Calculated values of maximum atomic spin moment, formation energy and volume per atom follow for 18 crystals of space group P-1. Method: PBE+U. Program: VASP 6.6.1. The calculations do not give the mean atomic mass. The formula fixes it.

| crystal | max. spin moment of an atom (μB) | formation energy (eV/atom) | mean atomic mass (u) | volume per atom (Å³) |
|---|---|---|---|---|
| K4CoSi2O7 | 2.66 | -2.461 | 27 | 17.72 |
| CaMnP2O7 | 4.67 | -2.915 | 24 | 12.40 |
| La5FeOs3O16 | 3.71 | -2.757 | 63 | 13.18 |
| Fe2CuSb2O8 | 3.71 | -1.595 | 42 | 13.05 |
| Ta2Mn2CuO8 | 4.58 | -2.580 | 51 | 12.65 |
| Hf2TlNiF11 | 1.86 | -3.512 | 55 | 14.96 |
| MgTiCrO5 | 2.06 | -2.818 | 26 | 12.82 |
| Na2Mn3O7 | 3.15 | -1.948 | 27 | 12.04 |
| TlFeO2F2 | 4.28 | -1.787 | 55 | 12.87 |
| CrSnB2O6 | 3.01 | -2.403 | 29 | 10.47 |
| Na4Cr6TlO12 | 2.97 | -2.127 | 35 | 11.72 |
| Rb2MnFe3F10 | 4.67 | -2.754 | 36 | 16.99 |
| NaMnGe3O8 | 3.79 | -2.049 | 33 | 14.51 |
| Sr2VCo2F12 | 2.78 | -3.192 | 34 | 13.60 |
| Cr3Ag2Se6O18 | 2.94 | -1.388 | 39 | 15.51 |
| Na6FeB4O10 | 3.74 | -2.401 | 19 | 13.45 |
| MnCu2S3O9 | 4.60 | -1.484 | 28 | 15.40 |
| Sr2VMn2F12 | 4.66 | -3.442 | 33 | 15.30 |

No clear link between the maximum atomic spin moment and the formation energy appears in these results. A similar maximum atomic spin moment does not mean a similar formation energy. Rb2MnFe3F10 and MnCu2S3O9 show 4.67 μB and 4.60 μB, but -2.754 eV/atom and -1.484 eV/atom.